For 8 point defects in crystals that contain oxygen, maximum atomic spin moment and maximum gap near the Fermi level were calculated with rev-vdW-DF2, using VASP 6.6.1. The results are collected below. The crystal structures had been relaxed with r2SCAN before these calculations.

| crystal | crystal structure | defect | max. spin moment of an atom (μB) | max. gap near the Fermi level (eV) |
|---|---|---|---|---|
| CaSeO4 | I4_1/a | Ca vacancy, cell of 23 atoms | 0.257 | 3.4 |
| CaGe2O5 | Pbam | Ga-doped, cell of 32 atoms | 0.187 | 3.0 |
| ThO2 | fluorite | F-doped, cell of 24 atoms | 0.069 | 4.2 |
| MgZn2O3 | P3m1 | Ag-doped, cell of 48 atoms | 0.275 | 0.9 |
| Ca2SnO4 | Pbam | C-doped, cell of 56 atoms | 0.789 | 1.0 |
| TiZnO3 | R-3 | In-doped, cell of 40 atoms | 0.273 | 3.0 |
| Ba2ZrPbO6 | I4/m | 16.7% N | 0.547 | 1.0 |
| AlAgO2 | R-3m | Hg-doped, cell of 28 atoms | 0.135 | 1.1 |

A larger maximum atomic spin moment tends to come with a smaller maximum gap near the Fermi level. Compare the Ca vacancy in CaSeO4 and Hg-doped AlAgO2. With 0.257 μB, the maximum atomic spin moment of the Ca vacancy in CaSeO4 is larger than the 0.135 μB of Hg-doped AlAgO2, yet its maximum gap near the Fermi level, 3.4 eV, is larger than 1.1 eV. Ag-doped MgZn2O3 and In-doped TiZnO3 nearly match in maximum atomic spin moment (0.275 μB and 0.273 μB), whereas their maximum gaps near the Fermi level stand clearly apart at 0.9 eV and 3.0 eV. The largest maximum atomic spin moment belongs to C-doped Ca2SnO4 with 0.789 μB, the smallest maximum atomic spin moment to F-doped ThO2 with 0.069 μB.